### Calculated density and volume per atom of crystals of space group Pmmn that contain oxygen

The table lists the density and volume per atom of 7 crystals of space group Pmmn that contain oxygen, calculated with PET-OMat-S+D3(BJ) in UPET. The mean atomic mass is not a calculated result but follows from the formula.

| crystal | density (g/cm³) | mean atomic mass (u) | volume per atom (Å³) |
|---|---|---|---|
| AlOF | 3.374 | 20.7 | 10.2 |
| LiMnO2 | 4.166 | 23.5 | 9.4 |
| V2O5 | 3.330 | 26.0 | 13.0 |
| AlClO | 2.920 | 26.1 | 14.9 |
| ZrHfO4 | 8.272 | 55.6 | 11.2 |
| Ta2O5 | 7.488 | 63.1 | 14.0 |
| InBrO | 5.383 | 70.2 | 21.7 |

The largest volume per atom belongs to InBrO (21.7 Å³), the smallest to LiMnO2 (9.4 Å³). Crystals with a larger volume per atom mostly have a higher mean atomic mass as well. AlOF goes against this: its volume per atom is larger than that of LiMnO2 (10.2 Å³ against 9.4 Å³), yet its mean atomic mass is lower (20.7 u against 23.5 u).